This memo reports the shear modulus, mean nearest-neighbour distance and elastic constant C11 of 12 crystals that contain beryllium. All values were calculated with PBEsol using the unnamed plane-wave code.

\begin{tabular}{lrrr}
\hline
crystal & shear modulus (GPa) & mean nearest-neighbour distance (Å) & C11 (GPa) \\
\hline
BeCdHgSe3 (P3m1) & 17.9 & 2.425 & 73 \\
BeAg2GeS4 (I-4) & 24.0 & 2.219 & 103 \\
Be5CdTe6 (P31m) & 33.2 & 2.453 & 104 \\
BeCdSi2As4 (I-4) & 42.7 & 2.342 & 114 \\
Be2GeSnAs4 (I-4) & 47.2 & 2.314 & 116 \\
BeAl2SiAs4 (I-42m) & 46.6 & 2.331 & 117 \\
Be4Te3O (P-43m) & 46.6 & 2.024 & 119 \\
BeCu3S4 (P-43m) & 31.2 & 2.132 & 126 \\
Be2AlCuS4 (I-42m) & 48.9 & 2.154 & 134 \\
Be2SiSnP4 (I-4) & 58.5 & 2.214 & 145 \\
Zn3Be2SeS4 (I-4m2) & 42.4 & 2.232 & 146 \\
BePbN2 (I-42d) & 81.1 & 1.890 & 216 \\
\hline
\end{tabular}

The elastic constant C11 tends to decrease as the mean nearest-neighbour distance increases. Crystals whose mean nearest-neighbour distance is larger mostly show a lower elastic constant C11. One exception is Zn3Be2SeS4, compared with Be4Te3O. Although the mean nearest-neighbour distance of Zn3Be2SeS4 is larger (2.232 Å against 2.024 Å), its elastic constant C11 (146 GPa) is higher than that of Be4Te3O (119 GPa). The mean nearest-neighbour distance ranges from 1.890 Å for BePbN2 to 2.453 Å for Be5CdTe6.